## Table of mean nearest-neighbour distance, work function, surface energy and density of states near the Fermi level for films with (001) faces that contain nitrogen

Values of mean nearest-neighbour distance, work function, surface energy and density of states near the Fermi level for 10 films with (001) faces that contain nitrogen follow. They were calculated with PBE in Quantum ESPRESSO.

```
crystal       crystal structure    film  mean nearest-neighbour distance (Å)  work function (eV)  surface energy (J/m²)  DOS within 0.2 eV of the Fermi level (states/eV per atom)
Ti2N(001)              I4_1/amd   8.9 Å                               2.0619                 3.6                   1.90                                                      0.579
ZrTi2N3(001)               Immm   4.6 Å                               2.1291                 3.5                   2.88                                                      0.540
Hf2TiN3(001)               Immm  14.2 Å                               2.1697                 3.7                   2.74                                                      0.532
ScHf4N5(001)               I4/m   4.5 Å                               2.2066                 2.8                   1.50                                                      0.502
ZrN(001)              rock salt   4.6 Å                               2.2425                 2.6                   1.41                                                      0.492
HfTi4N5(001)               Immm  22.9 Å                               2.0991                 3.0                   2.59                                                      0.447
TiN(001)              rock salt  12.7 Å                               2.0747                 2.9                   1.22                                                      0.367
Ti2NbN3(001)             I4/mmm   6.5 Å                               2.0928                 3.1                   1.33                                                      0.358
HfN(001)              rock salt  13.6 Å                               2.2179                 2.3                   1.43                                                      0.273
Sc5PN4(001)                I4/m   7.1 Å                               2.2133                 3.8                   0.70                                                      0.023
```

- The highest surface energy belongs to ZrTi2N3(001), at 2.88 J/m². The lowest surface energy belongs to Sc5PN4(001), at 0.70 J/m².
- On the whole, the density of states near the Fermi level is higher where the surface energy is higher.
- Compared with Ti2N(001), Hf2TiN3(001) has the higher surface energy (2.74 J/m² against 1.90 J/m²), yet its density of states near the Fermi level of 0.532 states/eV per atom is lower than the 0.579 states/eV per atom of Ti2N(001).
- Likewise, HfTi4N5(001) has a higher surface energy than ScHf4N5(001) (2.59 J/m² against 1.50 J/m²), and its density of states near the Fermi level (0.447 states/eV per atom) is nonetheless lower than that of ScHf4N5(001) (0.502 states/eV per atom).
- For the 6 crystals that contain titanium, the surface energy averages 2.11 J/m². The remaining crystals average 1.26 J/m².